Computed volume per atom and formation energy for crystals of space group R3m

The table brings together 10 crystals of space group R3m and their volume per atom and formation energy, every figure the result of a calculation with PET-MAD-S 1.6, run in UPET.

| crystal | volume per atom (Å³) | formation energy (eV/atom) |
|---|---|---|
| CaScAgN2 | 14.91 | -0.678 |
| In5As3P2 | 27.31 | -0.373 |
| Al3Ga4P7 | 20.35 | -0.615 |
| In5AsN4 | 17.61 | -0.041 |
| AgTe3 | 28.28 | 0.098 |
| GePb2C | 25.26 | 0.972 |
| HfSi4GeN8 | 9.39 | -0.911 |
| ZrTaCN | 11.79 | -1.266 |
| CdSiN2 | 12.13 | -0.245 |
| BeGeAs2 | 19.97 | -0.188 |

Of all the crystals here, GePb2C has the highest formation energy, at 0.972 eV/atom, and ZrTaCN the lowest formation energy, at -1.266 eV/atom. The volume per atom and the formation energy move together for most of these crystals, a larger volume per atom generally coming with a higher formation energy. The comparison of In5As3P2 with In5AsN4 goes against the trend. With 27.31 Å³ to 17.61 Å³, In5As3P2 has the larger volume per atom, but with -0.373 eV/atom to -0.041 eV/atom, its formation energy is the lower of the two. A mean formation energy of -0.628 eV/atom for the 5 crystals that contain nitrogen compares with -0.021 eV/atom for all the others.